For each of 9 crystals of space group P-3m1, the c-axis Drude plasma energy and phonon-limited resistivity at 300 K were calculated with PBEsol using the unnamed code and are given in the table below.

```
crystal   c-axis Drude plasma energy (eV)  resistivity from phonons at 300 K (μΩ cm)
PtRh                                  6.6                                      13.62
CuPdSn2                               6.2                                       8.52
Ag3Sn                                 7.7                                       6.51
LaMg2Ge2                              4.3                                      21.19
Al3Ni2                                4.5                                       5.16
Ga3Ni2                                4.6                                       7.13
ZrTi                                  2.7                                      88.63
In3Ni2                                4.4                                       7.19
CdAg2Au                               7.9                                       3.91
```

As a rule, the c-axis Drude plasma energy is lower for the crystals whose phonon-limited resistivity at 300 K is higher. PtRh departs from the tendency relative to Al3Ni2: a higher phonon-limited resistivity at 300 K (13.62 μΩ cm against 5.16 μΩ cm) with a higher c-axis Drude plasma energy (6.6 eV against 4.5 eV).

CdAg2Au has the highest c-axis Drude plasma energy in the table, 7.9 eV, and ZrTi the lowest, 2.7 eV. Series with one element exchanged down a group: Al3Ni2 4.5 eV, Ga3Ni2 4.6 eV, In3Ni2 4.4 eV. The c-axis Drude plasma energy follows no single direction.